### Data set of crystals that contain lead with minimum direct gap, bulk modulus, Young's modulus and Debye temperature

The data set covers 9 crystals that contain lead. For each of them it gives the minimum direct gap, bulk modulus, Young's modulus and Debye temperature, calculated with PBE using the unnamed code.

```
crystal     structure  minimum direct gap (eV)  bulk modulus (GPa)  Young's modulus (GPa)  elastic Debye temperature (K)
ZrTiPb2O6        I4mm                      2.9                  47                   59.2                          239.5
ScPb2SbO6      P4/mmm                      2.2                 141                  196.8                          426.3
PbSe        rock salt                      0.4                  47                   68.5                          197.5
PbS         rock salt                      0.5                  53                   76.3                          223.9
ZnPbSeS           R3m                      1.5                  40                   39.4                          175.7
Pb6Te2SeS3       C2/m                      0.6                  46                   66.3                          196.9
CaZr2PbO6        Cmmm                      3.0                 149                  207.5                          497.8
TaAlPb2O6        Amm2                      1.7                 144                  154.3                          355.8
SrSn2PbO6      P4/mmm                      1.9                 144                  210.5                          459.8
```

As a tendency, minimum direct gap and Debye temperature rise together. Entries with a larger minimum direct gap generally show a higher Debye temperature. Not every pair follows this. ZrTiPb2O6 has a larger minimum direct gap than SrSn2PbO6, 2.9 eV against 1.9 eV, yet its Debye temperature is lower: 239.5 K against 459.8 K.